### Table of transverse speed of sound, Young's modulus, bulk modulus and density for crystals of space group Cmmm

In the following table you will find 15 crystals of space group Cmmm together with their transverse speed of sound, Young's modulus, bulk modulus and density. All of these numbers were calculated with PET-OMat-S in UPET.

```
crystal,transverse speed of sound (km/s),Young's modulus (GPa),bulk modulus (GPa),density (g/cm³)
Sc3AlN4,5.89,351.7,206.23,4.17
YSc8AlN10,5.74,346.6,190.28,4.39
Sc2AlInN4,4.96,321.9,192.68,5.35
CrWSi4,4.66,385.7,206.94,7.46
TaV4FeO12,4.31,262.6,216.82,5.46
ZrGeO4,4.21,250.6,196.25,5.50
RuSiS4,3.50,129.5,103.78,4.10
Al3Ni2Ru,3.49,208.2,170.61,6.60
Cr5Ni,3.31,215.4,164.44,7.68
Fe7Ni,2.77,163.5,139.18,8.18
Al4Ni3Pt,2.74,157.0,163.69,7.82
Cd3SnS4,2.27,74.6,63.44,5.55
YNi2Pt3,2.22,174.5,165.74,13.33
NiAg3,1.82,89.8,108.05,9.93
ZrTa,1.13,41.0,120.90,11.17
```

The highest density in the table belongs to YNi2Pt3, at 13.33 g/cm³, and the lowest to RuSiS4, at 4.10 g/cm³. A higher transverse speed of sound usually goes with a lower density here. Compare Sc2AlInN4 with RuSiS4. Although Sc2AlInN4 has the higher transverse speed of sound, 4.96 km/s against 3.50 km/s, its density of 5.35 g/cm³ is higher than that of RuSiS4, 4.10 g/cm³. Averaged over the 3 crystals that contain nitrogen, the density is 4.64 g/cm³, compared with 7.73 g/cm³ for the remaining crystals.